# Crystals that contain rubidium: calculated volume per atom and effective electron mass

The table below lists the volume per atom and effective electron mass of 12 crystals that contain rubidium, calculated with PBE+D3(BJ) in CP2K 2026.2.

| crystal | structure | volume per atom (Å³) | electron mass (mₑ) |
|---|---|---|---|
| RbIF2 | R-3m | 25.4 | 1.655 |
| CsRbGeF6 | F-43m | 19.6 | 0.699 |
| RbO | Immm | 22.6 | 0.650 |
| RbLaS2 | R-3m | 30.1 | 0.574 |
| CsRbO2 | Imm2 | 24.7 | 0.555 |
| Rb3KCl2F2 | Pm | 31.0 | 0.487 |
| RbMgF3 | cubic perovskite | 13.8 | 0.474 |
| Rb2ClF | P4/mmm | 31.1 | 0.465 |
| CsRbMg2Cl6 | P-6m2 | 27.7 | 0.383 |
| RbSrIBr2 | P4/mmm | 44.6 | 0.374 |
| Rb2S | antifluorite | 38.5 | 0.340 |
| Rb3LiGe4 | Pnma | 31.5 | 0.312 |

- There is a general trend for the volume per atom to fall as the effective electron mass rises, although it does not hold for every crystal.
- RbIF2 goes against the trend when set beside RbMgF3. Its effective electron mass is larger, 1.655 mₑ against 0.474 mₑ, while its volume per atom is larger, 25.4 Å³ against 13.8 Å³.
- With almost equal effective electron mass, 0.474 mₑ for RbMgF3 and 0.465 mₑ for Rb2ClF, the two crystals still differ clearly in volume per atom: 13.8 Å³ and 31.1 Å³.
- RbIF2 has the largest effective electron mass in the set, at 1.655 mₑ, while the smallest effective electron mass belongs to Rb3LiGe4, at 0.312 mₑ.

It should be kept in mind that such calculations cannot tell us whether every one of these crystals can actually be made. Some are known only on paper.